Table of longitudinal speed of sound and volume per atom for crystals of four elements

Below are 15 crystals of four elements with their longitudinal speed of sound and volume per atom. Every value comes from a MACE-MPA-0 calculation in MACE.

```
crystal     structure  longitudinal speed of sound (km/s)  volume per atom (Å³)
ZnSiH2O4           Pm                               7.078                   7.8
Sc2AlInN4        P2/m                               8.314                  11.2
Zn2Ga3InO8       R-3m                               6.435                  11.4
Li4AlGa3O8         C2                               6.470                  11.5
MgAlInO4          R3m                               7.163                  11.5
TaAg2SbO6         R-3                               5.587                  12.5
Al5Ga3C2O8         P1                               7.178                  13.1
Y2TaNbO8         Immm                               6.690                  13.7
BaSr2Hf3O9     P4/mmm                               6.199                  14.4
YRe2SiB          Cmcm                               4.967                  16.2
YTaSiGe        Pmc2_1                               5.295                  18.5
Mn2In8NiCu       P422                               3.390                  20.4
Al2Ga6As7P         Cm                               5.095                  23.2
BaSrCd4As4      P-3m1                               3.737                  27.4
MgZnHg2Se4       Pmm2                               3.291                  28.1
```

Sc2AlInN4 has the highest longitudinal speed of sound in the table, 8.314 km/s, and MgZnHg2Se4 has the lowest, at 3.291 km/s. In general, the volume per atom is smaller where the longitudinal speed of sound is higher, though not in every case.

Compare Al5Ga3C2O8 with Zn2Ga3InO8: a higher longitudinal speed of sound for Al5Ga3C2O8 (7.178 km/s against 6.435 km/s) comes with a larger volume per atom (13.1 Å³ against 11.4 Å³). Among the 8 crystals that contain oxygen, the mean longitudinal speed of sound is 6.600 km/s. The other crystals give a mean of 4.870 km/s.